## Crystals that contain indium: band gaps

Logged here are 14 crystals that contain indium with their band gaps, computed at the PBE level using GPAW 26.7.0. The geometries used here come from an earlier relaxation with PBEsol. No calculation was needed for the mean atomic mass, which is fixed by the formula.

```
crystal     structure  mean atomic mass (u)  band gap (eV)
Mg3In2GeO8         Cm                  35.9          1.929
ScInO3          P-3m1                  41.6          1.595
InAlN2            R3m                  42.5          0.853
Al2GaInS6          Cm                  43.1          1.520
Ga2InN3         I-4m2                  49.4          0.787
ScIn3N4            Cm                  55.7          0.821
In4Cu3AgS8         C2                  63.4          0.000
InBSbP           P3m1                  69.6          0.253
Ga2InAs2N        P3m1                  69.7          0.000
AlInAs2          P3m1                  72.9          0.518
GaIn2SbP2        P3m1                  80.5          0.000
InAlSb2        P4/mmm                  96.3          0.000
In2NiAg          P2/m                  99.1          0.000
InAu3Sb          P2/m                 165.5          0.000
```

Splitting the table, the 4 crystals that contain antimony average 0.063 eV in band gap, and the rest average 0.802 eV. Taken across the table, the crystals with the higher mean atomic mass mostly show the smaller band gap. It does not hold for AlInAs2 against In4Cu3AgS8: mean atomic mass 72.9 u against 63.4 u, but band gap 0.518 eV against 0.000 eV, so the band gap of AlInAs2 is larger. Expect the PBE band gaps to fall short of measured values, as they usually do. Calculations of this kind do not show whether all of these crystals can be made, and some exist only on paper.